Computed elastic constant C11, elastic constant C12 and Poisson's ratio of crystals of space group P-3m1

We calculate the elastic constant C11, elastic constant C12 and Poisson's ratio of 8 crystals of space group P-3m1 with PBEsol in the unnamed plane-wave code and collect the values in the table below.

| crystal | C11 (GPa) | C12 (GPa) | Poisson's ratio |
|---|---|---|---|
| Nb4W5 | 385.4 | 193.3 | 0.3270 |
| Ti3Mo3C2N4 | 496.5 | 175.0 | 0.2800 |
| Fe2Co3Ge | 365.4 | 149.7 | 0.3170 |
| Fe2N3 | 396.8 | 128.7 | 0.2618 |
| TiCrSb2 | 141.8 | 75.0 | 0.2755 |
| ZnNiSn2 | 137.6 | 71.3 | 0.3022 |
| Ce2ZrS6 | 136.4 | 69.8 | 0.3745 |
| Sn3SeS2 | 98.5 | 30.3 | 0.2780 |

The table shows a tendency for the elastic constant C11 to increase with the elastic constant C12. Nb4W5 and Ti3Mo3C2N4 go against this tendency: Nb4W5 has the higher elastic constant C12 (193.3 GPa against 175.0 GPa), yet its elastic constant C11 is lower (385.4 GPa against 496.5 GPa). Nb4W5 has the highest elastic constant C12 in the table, 193.3 GPa, and Sn3SeS2 the lowest, 30.3 GPa.